Computed outward shift of the neighbours, maximum shift of a host atom and defect formation energy for indium vacancies in crystals that contain nitrogen

This table lists the outward shift of the neighbours, maximum shift of a host atom and defect formation energy of 11 indium vacancies in crystals that contain nitrogen, calculated with PBE in the unnamed code.

| crystal | crystal structure | defect | mean outward shift of neighbours (Å) | max. shift of a host atom (Å) | defect formation energy (eV) |
|---|---|---|---|---|---|
| AlIn3P3N | Amm2 | In vacancy (next to 2 N and 2 P), cell of 31 atoms | 0.223 | 0.59 | 4.0 |
| In2AsN | R3m | In vacancy (3-fold site), −2% biaxial strain in the (0001) plane, cell of 27 atoms | 0.422 | 0.43 | 1.9 |
| Ga2In2AsPN2 | Pm | In vacancy (site 1 of 4), cell of 23 atoms | 0.382 | 0.39 | 3.6 |
| ScIn2N3 | Cmc2_1 | In vacancy (site 1 of 2), cell of 23 atoms | 0.241 | 0.28 | 6.1 |
| AlGaIn4N6 | Cm | In vacancy (site 1 of 4), cell of 35 atoms | 0.200 | 0.27 | 5.7 |
| InAlN2 | Cm | In vacancy (site 3 of 3), cell of 35 atoms | 0.183 | 0.23 | 5.5 |
| AlGaIn2N4 | P3m1 | In vacancy (site 1 of 2), cell of 31 atoms | 0.129 | 0.22 | 5.7 |
| GaInN2 | R3m | In vacancy, cell of 27 atoms | 0.078 | 0.22 | 5.6 |
| GaIn3N4 | P-43m | In vacancy, cell of 31 atoms | 0.196 | 0.20 | 5.7 |
| Y2ScInN4 | I4/mmm | In vacancy, cell of 31 atoms | 0.137 | 0.14 | 3.7 |
| Y3InN4 | R-3m | In vacancy, +1.2% biaxial strain in the (0001) plane, cell of 31 atoms | 0.129 | 0.13 | 4.9 |

On the whole, a larger outward shift of the neighbours goes along with a larger maximum shift of a host atom in this table. Compare the In vacancy in Y2ScInN4 with the In vacancy in GaInN2. Although the outward shift of the neighbours of the In vacancy in Y2ScInN4 is larger (0.137 Å against 0.078 Å), its maximum shift of a host atom is smaller, at 0.14 Å against 0.22 Å. The In vacancy in AlIn3P3N comes out on top for maximum shift of a host atom with 0.59 Å, while the In vacancy in Y3InN4 sits at the bottom with 0.13 Å. The defects are neutral, and their energies are for atoms exchanged with the pure elements.